For 6 crystals with the cubic perovskite structure we calculated the density, lattice parameter a, maximum zone-centre phonon frequency without LO shift and minimum optical phonon frequency with PET-OMat-S+D3(BJ) in UPET, and the results are in the table below.

\begin{tabular}{lrrrr}
\hline
crystal & density (g/cm³) & a (Å) & max. phonon at Γ, no LO shift (cm⁻¹) & min. optical phonon at Γ (cm⁻¹) \\
\hline
CaLiH3 & 1.863 & 3.5466 & 1314.6 & 313.2 \\
CaTiO3 & 3.919 & 3.8620 & 584.0 & -130.3 \\
SrTiO3 & 5.073 & 3.9161 & 529.5 & -79.9 \\
BaZrO3 & 6.152 & 4.2106 & 488.0 & 109.0 \\
PbTiO3 & 8.203 & 3.9440 & 480.4 & -167.8 \\
BaTiO3 & 6.020 & 4.0066 & 463.9 & -219.2 \\
\hline
\end{tabular}

There is a rough trend that the minimum optical phonon frequency is higher where the maximum zone-centre phonon frequency without LO shift is higher. The trend breaks for CaTiO3 and BaZrO3. CaTiO3 has a maximum zone-centre phonon frequency without LO shift of 584.0 cm⁻¹ and BaZrO3 one of 488.0 cm⁻¹, yet the minimum optical phonon frequency is -130.3 cm⁻¹ for CaTiO3 and 109.0 cm⁻¹ for BaZrO3, so lower for CaTiO3. The table lists imaginary phonon frequencies as negative values. Any of those means this form of the structure is not stable.